### Calculated effective hole mass, minimum direct gap and volume per atom for crystals of four elements

Calculated with r2SCAN in VASP 6.6.1, the effective hole mass, minimum direct gap and volume per atom of 10 crystals of four elements are collected in the table below. Unlike the other columns, the mean atomic mass comes directly from the formula.

\begin{tabular}{lrrrrr}
\hline
crystal & structure & mean atomic mass (u) & hole mass (mₑ) & minimum direct gap (eV) & volume per atom (Å³) \\
\hline
ScAlCdTe4 & I-4 & 99.25 & 1.11 & 1.852 & 35.0 \\
Mg2Hg2Te3Se & Fmm2 & 113.95 & 0.23 & 0.944 & 32.8 \\
AgHgSI & Pmma & 116.86 & 1.28 & 1.639 & 29.9 \\
ZnHg2PbS4 & R3m & 100.25 & 0.37 & 0.779 & 26.3 \\
GaIn5As3P3 & P3m1 & 80.13 & 0.11 & 0.373 & 26.1 \\
AlGa4InP6 & P3m1 & 50.54 & 0.36 & 1.393 & 21.2 \\
Sc2GaInS6 & R3 & 46.68 & 0.57 & 2.036 & 20.9 \\
ZnAu2SiS4 & I-42m & 76.96 & 0.34 & 0.771 & 20.4 \\
AlGaIn2N4 & I-4 & 47.80 & 0.41 & 1.362 & 13.0 \\
HfTiSi2O8 & Immm & 34.21 & 1.74 & 1.841 & 9.6 \\
\hline
\end{tabular}

Volume per atom ranges from 9.6 Å³ for HfTiSi2O8 to 35.0 Å³ for ScAlCdTe4. In most cases, the crystals whose volume per atom is larger also have a higher mean atomic mass.

ScAlCdTe4 and AgHgSI go against this tendency. The volume per atom of ScAlCdTe4 is larger (35.0 Å³ against 29.9 Å³), but its mean atomic mass is lower (99.25 u against 116.86 u). Volume per atom averages 29.7 Å³ among the 3 crystals that contain mercury and 20.9 Å³ among the others.